## Results for crystals of space group R3m that contain chlorine: volumes per atom

The table below lists the volumes per atom of 17 crystals of space group R3m that contain chlorine, which we calculate with PET-OMat-S in UPET 0.3.1. The formula fixes the mean atomic mass, so this column does not depend on the calculations. Some of these crystals exist only on paper, and calculations of this kind do not show which of them can be made.

```
crystal	mean atomic mass (u)	volume per atom (Å³)
InTlGeI3Cl3	97.65	37.505
In2GeI3Cl3	87.70	37.461
CsYBr2Cl2	75.42	35.244
RbYBr2Cl2	67.51	33.113
Hg2AsCl	127.89	32.215
KYBr2Cl2	59.79	31.512
NaYBr2Cl2	57.10	28.698
MnCdAsCl	69.43	27.742
NaAgBrCl	61.55	24.446
AlCuAsCl	50.23	22.395
NaLiBrCl	36.32	22.041
CsClO3	43.27	21.450
BaHfCCl	90.82	21.042
Li3AgPCl	32.52	20.536
NiAgPCl	58.25	17.363
AlCuNCl	35.00	16.556
NaTiNCl	30.08	15.249
```

The volume per atom ranges from 15.249 Å³ for NaTiNCl to 37.505 Å³ for InTlGeI3Cl3. The mean atomic mass and the volume per atom largely go together: a higher mean atomic mass usually comes with a larger volume per atom. An exception is BaHfCCl: its mean atomic mass of 90.82 u is higher than that of KYBr2Cl2 (59.79 u), while its volume per atom of 21.042 Å³ is smaller than that of KYBr2Cl2 (31.512 Å³).